For 8 crystals that contain lead, the table gives the mean nearest-neighbour distance, elastic constant C44, Young's modulus and minimum optical phonon frequency as calculated with PET-MAD-S 1.6 in UPET 0.3.1.

```
crystal,structure,mean nearest-neighbour distance (Å),C44 (GPa),Young's modulus (GPa),min. optical phonon at Γ (cm⁻¹)
LaIr3Pb2,P6/mmm,2.8292,49,168.1,-64
Mg3Pb5SeS7,R3m,2.8384,44,83.5,26
PdPtPbSb,P3m1,2.7585,34,77.8,76
SiGe4Pb3,P-43m,2.5657,27,58.2,35
SiGe3Pb2,P3m1,2.5993,22,62.5,29
Cd2SnPb2Te5,R3m,3.1259,21,45.2,27
SiSnPb,P3m1,2.6978,19,47.4,23
Si3Sn4Pb9,P3m1,2.7813,14,40.4,13
```

- A higher Young's modulus mostly goes with a higher elastic constant C44 in this table.
- SiGe3Pb2 goes against this tendency. Its Young's modulus is higher than that of SiGe4Pb3 (62.5 GPa against 58.2 GPa), yet its elastic constant C44, 22 GPa, is lower than the 27 GPa of SiGe4Pb3.
- Averaged over the 3 crystals that contain tin, the Young's modulus is 44.3 GPa, compared with 90.0 GPa for the rest.
- The Young's modulus ranges from 40.4 GPa for Si3Sn4Pb9 to 168.1 GPa for LaIr3Pb2.

Negative entries in this phonon table are how imaginary frequencies are listed. When one appears, the structure is not stable in the form given.